## Table of gap between filled and empty levels, maximum shift of a host atom and outward shift of the neighbours for selenium vacancies

For 10 selenium vacancies, we worked out the gap between filled and empty levels, maximum shift of a host atom and outward shift of the neighbours. The method was PBEsol, and the program was VASP 6.6.1. The table shows the values.

\begin{tabular}{lrrrrr}
\hline
crystal & crystal structure & defect & gap between filled and empty levels (eV) & max. shift of a host atom (Å) & mean outward shift of neighbours (Å) \\
\hline
CdSe & wurtzite & Se vacancy, cell of 35 atoms & 1.1 & 0.75 & -0.31 \\
Mg3SeS2 & I-4m2 & Se vacancy, cell of 29 atoms & 1.9 & 0.30 & -0.30 \\
MgZn3CdSe5 & Imm2 & Se vacancy (site 2 of 5), cell of 29 atoms & 1.3 & 0.82 & -0.21 \\
BeSe & zinc blende & Se vacancy, cell of 31 atoms & 2.0 & 0.20 & -0.20 \\
Bi3SbSe6 & – & Se vacancy (site 3 of 6), sheet, cell of 19 atoms & 0.2 & 0.26 & -0.12 \\
SnPbSe2 & P4/mmm & Se vacancy (next to 2 Pb and 4 Sn), cell of 31 atoms & 0.0 & 0.21 & -0.09 \\
ZrSeO & P4/nmm & Se vacancy, cell of 23 atoms & 0.0 & 0.10 & -0.03 \\
PtSe2 & – & Se vacancy, sheet, cell of 35 atoms & 0.7 & 0.08 & -0.02 \\
Al2GaInSe6 & Pm & Se vacancy (site 5 of 6), cell of 29 atoms & 0.7 & 0.78 & 0.00 \\
TaSeS & – & Se vacancy, sheet, cell of 35 atoms & 0.0 & 0.69 & 0.31 \\
\hline
\end{tabular}

The gap between filled and empty levels and the outward shift of the neighbours tend to move in opposite directions. A crystal with a larger gap between filled and empty levels usually has a smaller outward shift of the neighbours. The Se vacancy in BeSe and the Se vacancy in CdSe go against this trend. The gap between filled and empty levels of the Se vacancy in BeSe is larger (2.0 eV against 1.1 eV). But its outward shift of the neighbours is larger (-0.20 Å against -0.31 Å).